The table lists the lattice parameter a, density and bulk modulus of 12 crystals of space group Im-3m, calculated with PBEsol in the unnamed code. Unlike the other columns, the mean atomic mass comes from the formula, not from the calculations.

```json
[
  {"crystal": "Mn3AlIr4", "a (Å)": 5.993, "mean atomic mass (u)": 120, "density (g/cm³)": 14.819, "bulk modulus (GPa)": 252.6},
  {"crystal": "Mg4AgAu3", "a (Å)": 6.522, "mean atomic mass (u)": 100, "density (g/cm³)": 9.528, "bulk modulus (GPa)": 88.3},
  {"crystal": "Fe4Co3Pd", "a (Å)": 5.715, "mean atomic mass (u)": 63, "density (g/cm³)": 9.013, "bulk modulus (GPa)": 212.0},
  {"crystal": "InNi4Ge3", "a (Å)": 5.953, "mean atomic mass (u)": 71, "density (g/cm³)": 8.932, "bulk modulus (GPa)": 146.2},
  {"crystal": "Al4NiRu3", "a (Å)": 5.901, "mean atomic mass (u)": 59, "density (g/cm³)": 7.595, "bulk modulus (GPa)": 208.4},
  {"crystal": "Mg4Ag3Au", "a (Å)": 6.548, "mean atomic mass (u)": 77, "density (g/cm³)": 7.307, "bulk modulus (GPa)": 77.9},
  {"crystal": "Al3Ni4Ge", "a (Å)": 5.733, "mean atomic mass (u)": 49, "density (g/cm³)": 6.845, "bulk modulus (GPa)": 175.8},
  {"crystal": "Sc4AlRu3", "a (Å)": 6.417, "mean atomic mass (u)": 64, "density (g/cm³)": 6.409, "bulk modulus (GPa)": 137.2},
  {"crystal": "Y3ScCu4", "a (Å)": 6.748, "mean atomic mass (u)": 71, "density (g/cm³)": 6.116, "bulk modulus (GPa)": 81.8},
  {"crystal": "Li4TiNb3", "a (Å)": 6.190, "mean atomic mass (u)": 44, "density (g/cm³)": 4.962, "bulk modulus (GPa)": 87.4},
  {"crystal": "Sc4Al3Ru", "a (Å)": 6.603, "mean atomic mass (u)": 45, "density (g/cm³)": 4.174, "bulk modulus (GPa)": 100.3},
  {"crystal": "SrCa4La3", "a (Å)": 8.553, "mean atomic mass (u)": 83, "density (g/cm³)": 3.528, "bulk modulus (GPa)": 22.5}
]
```

At the top of the lattice parameter a scale stands SrCa4La3 with 8.553 Å, at the bottom Fe4Co3Pd with 5.715 Å. The bulk modulus broadly decreases as the lattice parameter a increases across the table. One departure from this trend concerns Mn3AlIr4 and Al3Ni4Ge. Although the lattice parameter a of Mn3AlIr4 is larger (5.993 Å versus 5.733 Å), its bulk modulus is higher (252.6 GPa versus 175.8 GPa). Sc4Al3Ru and Li4TiNb3 also break the trend: the lattice parameter a of Sc4Al3Ru is larger, at 6.603 Å compared with 6.190 Å, yet its bulk modulus is higher, at 100.3 GPa compared with 87.4 GPa. The lattice parameter a is 5.993 Å for Mn3AlIr4 and 5.953 Å for InNi4Ge3, nearly equal, whereas the bulk modulus is clearly different at 252.6 GPa and 146.2 GPa respectively.